I calculated the mean nearest-neighbour distance, density and band gap of 10 crystals that contain oxygen with r2SCAN, using GPAW, and collected the results in the following table. The mean atomic mass followed from the formula and was therefore not one of the calculated results.

| crystal | structure | mean nearest-neighbour distance (Å) | density (g/cm³) | mean atomic mass (u) | band gap (eV) |
|---|---|---|---|---|---|
| Mg4SiSnO8 | F-43m | 1.8689 | 4.243 | 27 | 4.0 |
| TiIrW2O8 | Cmm2 | 1.9467 | 9.325 | 61 | 0.0 |
| CuBiO2 | Immm | 1.9165 | 7.657 | 76 | 0.9 |
| Y2WO6 | Cmce | 2.0191 | 6.558 | 51 | 0.9 |
| Ba2TaBiO6 | P4/mmm | 2.2550 | 7.946 | 76 | 0.0 |
| Na2O | antifluorite | 2.3889 | 2.452 | 21 | 2.6 |
| Na2MgSiO4 | Pc | 1.8416 | 2.654 | 20 | 4.5 |
| Ca3As2O8 | R-3m | 1.8323 | 4.013 | 31 | 4.9 |
| LuVO4 | I4_1/amd | 1.7962 | 6.279 | 48 | 3.3 |
| YAl2InO6 | R32 | 1.9476 | 5.836 | 35 | 3.0 |

The largest mean nearest-neighbour distance in the table was found for Na2O, at 2.3889 Å, while the smallest mean nearest-neighbour distance was that of LuVO4, at 1.7962 Å. When the crystals were compared, those with a larger band gap mostly had a smaller mean nearest-neighbour distance. The trend was broken by Na2O and TiIrW2O8: although the band gap of Na2O (2.6 eV) was larger than that of TiIrW2O8 (0.0 eV), its mean nearest-neighbour distance (2.3889 Å) was larger than that of TiIrW2O8 (1.9467 Å). It should be kept in mind that calculations of this kind cannot tell whether every one of these crystals can be made. Some have only been proposed on paper.